UPET was used with PET-OMat-S to calculate the shear modulus and transverse speed of sound of 11 crystals of two elements. The table gives the results.

```
crystal   structure  shear modulus (GPa)  transverse speed of sound (km/s)
SiC4           R-3m                  258                               8.8
CuAu3    Cu3Au type                   24                               1.2
Zr8N5         P-4m2                   83                               3.5
VCr       CsCl type                   41                               2.4
Ni2Pd        I4/mmm                   72                               2.7
MoB2         P6/mmm                  155                               4.6
YS2            C2/m                   29                               2.8
Co5Os           R32                  117                               3.1
Cr4N3        I4/mmm                  114                               4.2
ScS       NiAs type                   48                               3.7
Si5Pb3         Pmm2                   11                               1.4
```

In most pairs of crystals, the one with the higher shear modulus also has the higher transverse speed of sound. Co5Os and ScS break the tendency. With 117 GPa, the shear modulus of Co5Os is higher than the 48 GPa of ScS. Its transverse speed of sound, 3.1 km/s, is lower than the 3.7 km/s of ScS. For SiC4, the shear modulus is 258 GPa. No other crystal here reaches that. At the other end stands Si5Pb3, with 11 GPa.